Calculated Poisson's ratio, Young's modulus, Debye temperature and volume per atom of crystals that contain germanium

In the table, 10 crystals that contain germanium appear with their Poisson's ratio, Young's modulus, Debye temperature and volume per atom. Each value was calculated with PET-OMat-S in UPET 0.3.1.

```
crystal       structure  Poisson's ratio  Young's modulus (GPa)  elastic Debye temperature (K)  volume per atom (Å³)
ScGeBiTe4          Cmme            0.278                   58.0                            200                  32.1
Ge3Pb              C2/m            0.281                   59.8                            211                  28.5
Pt4SiGe            C2/m            0.366                  149.7                            253                  16.4
MgCdGe2As4          I-4            0.280                   66.1                            264                  25.9
Pd2SiGe          Pmn2_1            0.350                  121.8                            311                  15.8
Si5Ge7               Cm            0.206                  122.9                            415                  22.2
Fe3Co4Ni2Ge3      P-3m1            0.420                   76.7                            262                  11.8
Si8GeSn2C            Cm            0.256                   98.9                            400                  22.3
ZrVSiGe            Pmm2            0.319                  128.2                            370                  16.5
Pd4Pt2Ge3          Amm2            0.397                   99.1                            230                  15.7
```

- The Poisson's ratio was highest for Fe3Co4Ni2Ge3 and lowest for Si5Ge7, with values of 0.420 and 0.206.
- The table showed a tendency for the Poisson's ratio to be lower in crystals whose volume per atom was larger.
- This did not hold for Ge3Pb and Si5Ge7. Although the volume per atom was larger for Ge3Pb (28.5 Å³) than for Si5Ge7 (22.2 Å³), the Poisson's ratio of Ge3Pb (0.281) was higher than that of Si5Ge7 (0.206).